A data brief on crystals that contain arsenic: mean nearest-neighbour distance, formation energy and density

For 10 crystals that contain arsenic, the mean nearest-neighbour distance, formation energy and density were calculated with WC, using SIESTA, and are listed in the table. Mean atomic masses are derived from the formulas and are not outputs of the calculations.

| crystal | mean nearest-neighbour distance (Å) | formation energy (eV/atom) | density (g/cm³) | mean atomic mass (u) |
|---|---|---|---|---|
| AlGa2SbAs2N2 (P3m1) | 2.1056 | -0.20 | 5.575 | 58 |
| Al3Ga2InAs5P (Cm) | 2.4535 | -0.38 | 4.334 | 62 |
| Ga3As2P (Pmn2_1) | 2.4137 | -0.34 | 4.862 | 65 |
| GaIn2AsP2 (P3m1) | 2.4881 | -0.22 | 4.828 | 73 |
| GaIn2AsP2 (Imm2) | 2.4959 | -0.23 | 4.858 | 73 |
| Ga5InSb3AsP2 (Cm) | 2.4924 | -0.19 | 5.150 | 80 |
| Mg4In8SbAs3 (Cm) | 2.7866 | -0.13 | 5.609 | 85 |
| LaZn2SnAs (P4/nmm) | 2.7290 | -0.47 | 7.079 | 93 |
| GaIn5Sb2As3P (Cm) | 2.6013 | -0.15 | 5.415 | 95 |
| BaAgAs (P6_3/mmc) | 2.9240 | -0.87 | 6.552 | 107 |

On the whole, the mean atomic mass and the mean nearest-neighbour distance rise together: a higher mean atomic mass mostly goes with a larger mean nearest-neighbour distance. Compare GaIn5Sb2As3P with Mg4In8SbAs3: the mean atomic mass is 95 u for GaIn5Sb2As3P and 85 u for Mg4In8SbAs3, so GaIn5Sb2As3P has the higher mean atomic mass. Its mean nearest-neighbour distance, however, is smaller, 2.6013 Å against 2.7866 Å. The mean nearest-neighbour distance is largest for BaAgAs and smallest for AlGa2SbAs2N2, with values of 2.9240 Å and 2.1056 Å.